Below are work function and density of states near the Fermi level of 7 films with (0001) faces. They come from PBE calculations run in CP2K 2026.2. The crystal structures were relaxed beforehand with PBEsol.

| crystal | crystal structure | film | work function (eV) | DOS within 0.2 eV of the Fermi level (states/eV per atom) |
|---|---|---|---|---|
| Ru(0001) | – | 13 Å, Ru at the surface | 5.13 | 0.97 |
| TaGe2(0001) | P6_222 | 6.7 Å | 4.51 | 0.94 |
| Zr(0001) | – | 13 Å, Zr at the surface | 4.41 | 1.23 |
| TiNbSi4(0001) | – | 9 Å, Ti at the surface | 3.95 | 0.74 |
| Zr3Ti2(0001) | – | 13 Å, Ti at the surface | 3.92 | 1.32 |
| Sc2Zr3(0001) | – | 13 Å, Sc at the surface | 3.89 | 1.22 |
| BaPb3(0001) | R-3m | 5.7 Å | 2.72 | 0.46 |

Knowing the density of states near the Fermi level of a crystal here says little about its work function. For the 3 crystals that contain zirconium, the mean density of states near the Fermi level is 1.26 states/eV per atom. For the rest it is 0.78 states/eV per atom.